Calculated values of the maximum zone-centre phonon frequency without LO shift, volume per atom and minimum optical phonon frequency are presented for 14 crystals that contain tantalum. The calculations were carried out with GPAW at the PBE level.

\begin{tabular}{lrrrr}
\hline
crystal & structure & max. phonon at Γ, no LO shift (cm⁻¹) & volume per atom (Å³) & min. optical phonon at Γ (cm⁻¹) \\
\hline
TaSiC2 & P-4m2 & 707.9 & 12.55 & 191.2 \\
Ta3Si4Ge2 & C222 & 394.9 & 15.26 & 92.8 \\
TaWC2 & P4/mmm & 606.6 & 10.84 & 113.4 \\
TaNb3P4 & Pmm2 & 386.6 & 15.98 & 84.7 \\
TaVP2 & Imm2 & 399.0 & 14.74 & 174.0 \\
ScTaS2 & P-3m1 & 334.6 & 16.30 & 173.1 \\
TiTaRu2 & Heusler & 213.1 & 15.32 & 160.9 \\
TaMo2 & I4/mmm & 267.8 & 16.49 & 163.4 \\
TaNbCN & P4/mmm & 543.7 & 10.98 & 119.8 \\
TaAlSn2O6 & P4/mmm & 718.6 & 12.36 & -144.9 \\
TaNbW2 & P4/mmm & 231.8 & 17.00 & 137.1 \\
TaFeSb & half-Heusler & 269.2 & 17.59 & 176.5 \\
TaMo2 & CdI2 type & 223.4 & 16.51 & 160.6 \\
TaN & WC type & 536.4 & 10.93 & 515.1 \\
\hline
\end{tabular}

In broad terms, the maximum zone-centre phonon frequency without LO shift tends to be lower where the volume per atom is larger. TaFeSb and TiTaRu2 run counter to this tendency. The volume per atom of TaFeSb (17.59 Å³) exceeds that of TiTaRu2 (15.32 Å³), whereas the maximum zone-centre phonon frequency without LO shift of TaFeSb (269.2 cm⁻¹) is higher than that of TiTaRu2 (213.1 cm⁻¹). A second counter-example is provided by TaSiC2 and TaN, where TaSiC2 has the larger volume per atom (12.55 Å³ and 10.93 Å³, respectively) but its maximum zone-centre phonon frequency without LO shift is higher (707.9 cm⁻¹ and 536.4 cm⁻¹, respectively). Among the 3 crystals that contain carbon, the mean maximum zone-centre phonon frequency without LO shift is 619.4 cm⁻¹. The remaining crystals have a mean of 361.4 cm⁻¹. In the table of phonon frequencies, a negative value represents an imaginary frequency. Its presence shows that the structure, as given, is not stable.